**Films with (001) faces: calculated ionisation energy, electron affinity and band gap**

The table below lists the ionisation energy, electron affinity and band gap of 16 films with (001) faces, all of which were calculated with HSE06@PBE in GPAW. The crystal structures were taken from an earlier relaxation with r2SCAN.

| crystal | crystal structure | film | ionisation energy (eV) | electron affinity (eV) | band gap (eV) |
|---|---|---|---|---|---|
| Ta2O5(001) | C2/c | 5.4 Å | 8.637 | 4.2 | 4.5 |
| SiGeO4(001) | P2_1/c | 9.4 Å | 8.472 | 3.9 | 4.6 |
| BeO(001) | P4_2/mnm | 13.4 Å | 8.319 | 1.2 | 7.1 |
| NbAlO4(001) | C2/m | 12.3 Å | 8.115 | 2.8 | 5.3 |
| Na3SbS4(001) | I-43m | 7.1 Å | 7.159 | 3.9 | 3.3 |
| PbF2(001) | P4_12_12 | 6.0 Å | 7.069 | 1.7 | 5.4 |
| MgO(001) | rock salt | 10.5 Å | 6.502 | 1.3 | 5.2 |
| BaMoS4(001) | I4_1/a | 16.2 Å | 6.329 | 4.2 | 2.2 |
| Na2Be2O3(001) | P2_1/c | 12.3 Å | 5.962 | 1.4 | 4.6 |
| CsGaS2(001) | C2/c | 5.5 Å | 5.575 | 1.7 | 3.9 |
| AlN(001) | rock salt | 14.2 Å | 5.570 | 1.1 | 4.4 |
| ZnSb(001) | Pbca | 12.1 Å | 4.822 | 4.1 | 0.7 |
| PbTe(001) | rock salt | 16.1 Å | 4.822 | 3.6 | 1.2 |
| PbSe(001) | rock salt | 6.2 Å | 4.812 | 2.9 | 1.9 |
| Li4PH(001) | I4_1/a | 15.1 Å | 3.855 | 1.8 | 2.1 |
| Cs2Se(001) | Pnma | 21.4 Å | 3.454 | 1.1 | 2.4 |

The band gap spans a range from 0.7 eV for ZnSb(001) up to 7.1 eV for BeO(001). As a rule, though not without exceptions, the crystals with a larger band gap are also those with a higher ionisation energy. One pair that departs from this trend is PbF2(001) and Ta2O5(001). Although the band gap of PbF2(001) is larger (5.4 eV compared with 4.5 eV), its ionisation energy of 7.069 eV is lower than the 8.637 eV found for Ta2O5(001). In the results for Na2Be2O3(001) and Na3SbS4(001), the expected ordering is broken once more, as the ionisation energy of Na2Be2O3(001), 5.962 eV, is lower than the 7.159 eV of Na3SbS4(001), even though Na2Be2O3(001) has the larger band gap, with 4.6 eV compared with 3.3 eV. If only the 6 crystals that contain oxygen are considered, the average band gap is 5.2 eV, whereas the other crystals give an average of 2.8 eV.